Values of elastic constant C11 and formation energy for 9 crystals that contain lead follow. They were calculated with PBEsol in CP2K 2026.2. The calculations leave open whether every crystal here can be made. Some exist only on paper.

| crystal | structure | C11 (GPa) | formation energy (eV/atom) |
|---|---|---|---|
| SiPb3 | P3m1 | 45 | 0.452 |
| Zn2PbN2 | P-3m1 | 203 | 0.277 |
| AgAuPb2 | Heusler | 73 | 0.099 |
| LaIrPb3 | I4mm | 105 | -0.079 |
| GePbTeSe | P4/mmm | 88 | -0.203 |
| Pb4TeSeS2 | P3m1 | 47 | -0.344 |
| CdPbSe2 | P3m1 | 46 | -0.408 |
| SnPbSeS | R3m | 96 | -0.523 |
| PbSe | rock salt | 128 | -0.553 |

The formation energy is highest for SiPb3 (0.452 eV/atom) and lowest for PbSe (-0.553 eV/atom). The formation energy does not follow the elastic constant C11 in any clear way here. Averaged over the 5 crystals that contain selenium, the formation energy is -0.406 eV/atom. Over the others it is 0.187 eV/atom.